The table below lists the densities of states near the Fermi level of 7 crystals of space group Pm-3m that contain carbon, as calculated with WC in FLEUR. These calculations start from structures relaxed in a preceding step with PBEsol. No calculation is needed for the mean atomic mass, since it follows from the formula alone.

```
crystal,DOS within 0.2 eV of the Fermi level (states/eV per atom),mean atomic mass (u)
Ti4C3N,0.222,30.2
Ta3InC,1.351,133.9
Y3PbC,0.448,97.2
Zr3VC4,0.340,46.6
Mn3SnC,0.733,59.1
Ti3InC,0.678,54.1
Y3SnC,0.427,79.5
```

Comparing the columns shows that a higher density of states near the Fermi level mostly accompanies a higher mean atomic mass, even if the pattern has exceptions. Not every pair fits the tendency. The mean atomic mass of Y3PbC (97.2 u) is higher than that of Mn3SnC (59.1 u), but the density of states near the Fermi level of Y3PbC, 0.448 states/eV per atom, is lower than the 0.733 states/eV per atom found for Mn3SnC.